**Mean nearest-neighbour distance and lattice parameter b calculated for crystals of space group Pmm2 that contain oxygen**

A table of 10 crystals of space group Pmm2 that contain oxygen is given below, with the mean nearest-neighbour distance and lattice parameter b of each. These quantities were computed with PET-OMAD-S+D3(BJ), and UPET 0.3.1 was used for the calculations.

<table>
<tr><th>crystal</th><th>mean nearest-neighbour distance (Å)</th><th>b (Å)</th></tr>
<tr><td>BaSrZrTiO6</td><td>2.1294</td><td>5.6660</td></tr>
<tr><td>Hf3GeO8</td><td>1.9406</td><td>6.9847</td></tr>
<tr><td>ZrHf2TiO8</td><td>1.9862</td><td>7.0066</td></tr>
<tr><td>ZrHf3O8</td><td>2.0537</td><td>7.0900</td></tr>
<tr><td>Zr3HfO8</td><td>2.0631</td><td>7.1151</td></tr>
<tr><td>Ta2O5</td><td>1.9240</td><td>7.2728</td></tr>
<tr><td>TiWO5</td><td>1.8640</td><td>7.2870</td></tr>
<tr><td>Sr2TaBiO6</td><td>2.0810</td><td>7.6667</td></tr>
<tr><td>BaSrTi2O6</td><td>2.0776</td><td>7.7999</td></tr>
<tr><td>KHf2BiO6</td><td>2.1239</td><td>8.1987</td></tr>
</table>

The lattice parameter b ranges from 5.6660 Å for BaSrZrTiO6 to 8.1987 Å for KHf2BiO6. A clear link between mean nearest-neighbour distance and lattice parameter b is not apparent in this set of crystals. The mean nearest-neighbour distance of BaSrZrTiO6 (2.1294 Å) is close to that of KHf2BiO6 (2.1239 Å). Their lattice parameter b, however, differs clearly, with 5.6660 Å for BaSrZrTiO6 against 8.1987 Å for KHf2BiO6. The table can be split into the 4 crystals that contain zirconium and the rest. The mean lattice parameter b is 6.7194 Å for the first group and 7.5350 Å for the second.